# Maximum atomic spin moment and gap between filled and empty levels for a set of point defects in crystals that contain aluminium

Below are the maximum atomic spin moment and gap between filled and empty levels for 10 point defects in crystals that contain aluminium, calculated with r2SCAN as implemented in the unnamed code. The geometries used here come from an earlier relaxation with PBEsol.

```
crystal      crystal structure                                                              defect  max. spin moment of an atom (μB)  gap between filled and empty levels (eV)
AlIn2Cu3O6                C2/m                                          Zn-doped, cell of 36 atoms                               0.1                                      0.00
AlGaO3                      Cm                                          Cd-doped, cell of 30 atoms                               0.2                                      0.00
Cs2AlAgCl6               Fm-3m                                        Cs vacancy, cell of 39 atoms                               0.1                                      0.00
AlGa2InO6                   Cm                                          Zn-doped, cell of 40 atoms                               0.3                                      0.00
K2NaAlF6                 Fm-3m                                          Zn-doped, cell of 40 atoms                               0.3                                      0.00
Al2O3                     C2/m                          Al vacancy (6-fold site), cell of 29 atoms                               0.5                                      0.05
Al3InAs3P                   Pm                                    P interstitial, cell of 33 atoms                               0.1                                      0.15
LiAl10CuO16               P2/m                                    F interstitial, cell of 29 atoms                               0.7                                      0.65
AlGa3O6                     Cm                                                             4.17% N                               0.5                                      1.06
AlPO4                      I-4  P vacancy, −1% biaxial strain in the (001) plane, cell of 47 atoms                               1.1                                      1.80
```

Crystals with a larger maximum atomic spin moment tend to have a larger gap between filled and empty levels as well, though the trend is not strict. This does not hold for Zn-doped AlGa2InO6 and the P interstitial in Al3InAs3P: the maximum atomic spin moment of Zn-doped AlGa2InO6 is larger (0.3 μB compared with 0.1 μB), but its gap between filled and empty levels is smaller, 0.00 eV against 0.15 eV.